Results for films with (10-10) faces: work function and density of states near the Fermi level

The following 10 films with (10-10) faces were calculated with r2SCAN in VASP, and the table gives their work function and density of states near the Fermi level. Geometry relaxation had been carried out with PBEsol and was not repeated here.

| crystal | crystal structure | film | work function (eV) | DOS within 0.2 eV of the Fermi level (states/eV per atom) |
|---|---|---|---|---|
| Ru(10-10) | hcp | 9.3 Å | 4.731 | 1.2 |
| Cu(10-10) | hcp | 6.6 Å | 4.643 | 0.4 |
| CoCuSn2(10-10) | P-3m1 | 13.8 Å | 4.302 | 0.6 |
| CuAuSb2(10-10) | P-3m1 | 3.7 Å | 4.079 | 0.2 |
| HfNb3N4(10-10) | – | 10 Å, Hf at the surface | 4.010 | 0.3 |
| Hf3CN2(10-10) | P6_322 | 14.2 Å | 3.908 | 0.4 |
| Zr(10-10) | hcp | 11.0 Å | 3.832 | 1.3 |
| CsTaTe3(10-10) | P6_3/mmc | 6.9 Å | 3.813 | 0.3 |
| ZrRuP(10-10) | P-62m | 16.7 Å | 3.499 | 0.6 |
| La(10-10) | hcp | 9.5 Å | 3.085 | 1.7 |

No clear dependence of the work function on the density of states near the Fermi level can be read from the table. La(10-10) has the highest density of states near the Fermi level in this set (1.7 states/eV per atom). The lowest value is that of CuAuSb2(10-10) (0.2 states/eV per atom).